Table of electron affinity, mean nearest-neighbour distance and ionisation energy for films that contain silicon

This table covers 7 films that contain silicon. For each one it gives the electron affinity, mean nearest-neighbour distance and ionisation energy. We calculated these with PBEsol, using GPAW.

| crystal | crystal structure | film | electron affinity (eV) | mean nearest-neighbour distance (Å) | ionisation energy (eV) |
|---|---|---|---|---|---|
| Sr2Ca2SiGe(100) | Pmn2_1 | 9.8 Å | 2.67 | 2.99 | 2.9 |
| HfSiC2(11-20) | R3m | 9.8 Å | 3.01 | 1.93 | 3.8 |
| VNiSi(110) | half-Heusler | 7.7 Å | 4.87 | 2.30 | 4.9 |
| ZnSiN2(11-20) | R3m | 6.1 Å | 4.22 | 1.75 | 5.7 |
| Si2CN4(100) | Aea2 | 8.3 Å | 2.94 | 1.48 | 6.6 |
| SiO2(001) | P4_32_12 | 9.1 Å | 4.71 | 1.61 | 7.8 |
| HfSiO4(110) | I4_1/amd | 9.3 Å | 3.44 | 1.73 | 7.9 |

The mean nearest-neighbour distance is largest for Sr2Ca2SiGe(100), at 2.99 Å. It is smallest for Si2CN4(100), at 1.48 Å. There is a trend in the table. Crystals with a larger mean nearest-neighbour distance tend to have a lower ionisation energy. HfSiO4(110) does not fit the trend when compared with Si2CN4(100). It has the larger mean nearest-neighbour distance of the two (1.73 Å and 1.48 Å). However, its ionisation energy is higher (7.9 eV and 6.6 eV). ZnSiN2(11-20) and HfSiO4(110) have almost the same mean nearest-neighbour distance, 1.75 Å and 1.73 Å. But their ionisation energy is clearly different: 5.7 eV for ZnSiN2(11-20) and 7.9 eV for HfSiO4(110).